Computed density and mean nearest-neighbour distance for crystals of two elements

Using GPAW 26.7.0 with WC, the density and mean nearest-neighbour distance were computed for 12 crystals of two elements. The table below summarises the results.

| crystal | density (g/cm³) | mean nearest-neighbour distance (Å) |
|---|---|---|
| Cu2Ir (CdI2 type) | 14.009 | 2.550 |
| HfC (rock salt) | 12.812 | 2.311 |
| Cu7Ge (Fm-3m) | 9.004 | 2.565 |
| MoB2 (P6/mmm) | 7.513 | 1.961 |
| ZrN (NiAs type) | 7.431 | 2.275 |
| AlAg (Pmma) | 6.859 | 2.760 |
| Sn2C (antifluorite) | 6.762 | 2.710 |
| VN (rock salt) | 6.291 | 2.047 |
| BAs (zinc blende) | 5.222 | 2.069 |
| SiC (zinc blende) | 3.201 | 1.890 |
| CaCl2 (fluorite) | 2.526 | 2.872 |
| MgS (zinc blende) | 2.073 | 2.448 |

Knowing the density of a crystal in this table gave little indication of its mean nearest-neighbour distance. No crystal in the table exceeded Cu2Ir in density (14.009 g/cm³), and none fell below MgS (2.073 g/cm³).